**Table of substitution energy and density of states near the Fermi level for point defects in crystals that contain selenium**

For 7 point defects in crystals that contain selenium, the table gives the substitution energy and density of states near the Fermi level as calculated with rVV10 in the unnamed plane-wave code.

\begin{tabular}{lrrrr}
\hline
crystal & crystal structure & defect & substitution energy (eV) & DOS within 0.4 eV of the Fermi level (states/eV per atom) \\
\hline
TaMnTe2Se2 & P-6m2 & Pb-doped, cell of 24 atoms & 1.79 & 0.648 \\
Hf5Te3Se7 & P3m1 & V-doped, cell of 45 atoms & 1.87 & 0.254 \\
CdSnTeSe & R3m & In-doped, cell of 28 atoms & 0.02 & 0.220 \\
VSe2 & CdI2 type & Sb-doped, cell of 27 atoms & 1.15 & 0.692 \\
Bi3Se4 & R-3m & I-doped, cell of 28 atoms & 0.52 & 0.466 \\
NbWSe3S & Pmm2 & Sb-doped, cell of 24 atoms & 4.38 & 0.426 \\
TiMo3Te2Se6 & Imm2 & As-doped, cell of 24 atoms & 1.30 & 0.634 \\
\hline
\end{tabular}

The substitution energy does not follow the density of states near the Fermi level in any clear way here. No crystal in the table exceeds the density of states near the Fermi level of Sb-doped VSe2 (0.692 states/eV per atom), and none falls below that of In-doped CdSnTeSe (0.220 states/eV per atom). Each defect is neutral, and its energy refers to exchange of atoms with the pure elements.